Calculated band gaps of crystals of three elements

The following table holds calculated values. It gives the band gaps for 9 crystals of three elements. The calculations used LC-ωPBE in VASP 6.6.1. All structures had already been relaxed with HSE06. This is a different method from the one used for the values. The mean atomic mass is not a result of the calculations. It follows from the formula of each crystal.

| crystal | mean atomic mass (u) | band gap (eV) |
|---|---|---|
| SnPb5Te6 (C2/m) | 160 | 4.554 |
| MgGeAs2 (I-42d) | 62 | 5.845 |
| Sr3NiO4 (Pm-3m) | 48 | 7.403 |
| SrSnO3 (Imma) | 51 | 9.038 |
| Sr3CaO4 (Pm-3m) | 46 | 10.287 |
| Si3Ge3N8 (R3) | 30 | 10.611 |
| Ca2GeO4 (I4/mmm) | 31 | 10.676 |
| ZnSiO3 (R3c) | 28 | 11.685 |
| MgSiO3 (Cmcm) | 20 | 13.173 |

- The largest band gap belongs to MgSiO3. The smallest band gap belongs to SnPb5Te6.
- As a rule, a larger band gap goes with a lower mean atomic mass in this table.
- Compare SrSnO3 with Sr3NiO4. The band gap is larger for SrSnO3 (9.038 eV against 7.403 eV). The mean atomic mass is higher for SrSnO3 (51 u against 48 u). This runs against the tendency.